# Calculated Fermi velocity, density and formation energy across crystals of three elements

Using PBE+D3(BJ) in GPAW, we calculated the Fermi velocity, density and formation energy of 16 crystals of three elements, and the results are listed below. Unlike the other columns, the mean atomic mass comes straight from the formula rather than from the calculations.

```
crystal,structure,mean Fermi velocity (×10⁵ m/s),density (g/cm³),mean atomic mass (u),formation energy (eV/atom)
SnBiBr,P3m1,3.7,6.8,135.86,-0.1914
HfTeSe,R3m,2.4,8.0,128.35,-0.9197
TaAsI,P3m1,4.1,9.1,127.59,-0.2104
NiPtTe2,R3m,7.1,10.3,127.24,-0.2361
Pt2PBr,R3m,3.6,10.5,125.26,-0.2141
TaAsBr,R3m,2.1,8.6,111.93,-0.4010
MoAsI,R3m,3.5,7.7,99.26,-0.0784
Ni2TeSe,P4mm,3.7,7.5,80.99,-0.2090
NiPtS2,R3m,5.0,8.4,79.47,-0.3035
Cu2TeS,P4mm,4.6,6.5,71.69,-0.0921
TiTeS,P3m1,3.3,5.3,69.18,-1.0886
BePbN2,P-6m2,2.2,7.1,61.06,1.2383
TaPC2,R3m,2.5,8.5,58.99,0.3449
Fe2AsCl,P4mm,3.1,5.2,55.52,-0.0704
GaCuS2,P4/mmm,7.0,5.3,49.35,-0.4405
SrMgSi,P-6m2,2.8,2.9,46.67,-0.2710
```

The table spans Fermi velocity values from 2.1 ×10⁵ m/s for TaAsBr up to 7.1 ×10⁵ m/s for NiPtTe2. No clear pattern connects Fermi velocity with mean atomic mass across the table. A mean Fermi velocity of 5.3 ×10⁵ m/s applies to the 3 crystals that contain nickel, against 3.5 ×10⁵ m/s for all other entries.